## Table of band gap, density and mean nearest-neighbour distance for crystals of space group Pmn2_1 that contain fluorine

Values of band gap, density and mean nearest-neighbour distance for 6 crystals of space group Pmn2_1 that contain fluorine. They were calculated in VASP with PBE. Unlike the other columns, the mean atomic mass is derived from the formula.

| crystal | band gap (eV) | density (g/cm³) | mean nearest-neighbour distance (Å) | mean atomic mass (u) |
|---|---|---|---|---|
| Fe3O2F4 | 0.00 | 4.258 | 1.9908 | 30.6 |
| LiAgF2 | 1.24 | 4.688 | 1.9854 | 38.2 |
| BaMgF4 | 5.77 | 4.236 | 2.1317 | 39.6 |
| CaMgF4 | 6.34 | 3.338 | 2.1180 | 23.4 |
| Mn3O2F4 | 0.00 | 4.249 | 1.9757 | 30.3 |
| SrMgF4 | 6.05 | 3.987 | 2.1438 | 31.3 |

There is a tendency here. Crystals with a higher density usually have a smaller band gap. Compare LiAgF2 with Mn3O2F4. LiAgF2 has the higher density (4.688 g/cm³ against 4.249 g/cm³), but its band gap is larger (1.24 eV against 0.00 eV).

Compare BaMgF4 with Mn3O2F4. Density: 4.236 g/cm³ and 4.249 g/cm³, nearly the same. Band gap: 5.77 eV and 0.00 eV, clearly different. The mean band gap is 6.05 eV over the 3 crystals that contain magnesium. Over the others it is 0.41 eV.

PBE usually gives band gaps below the measured values.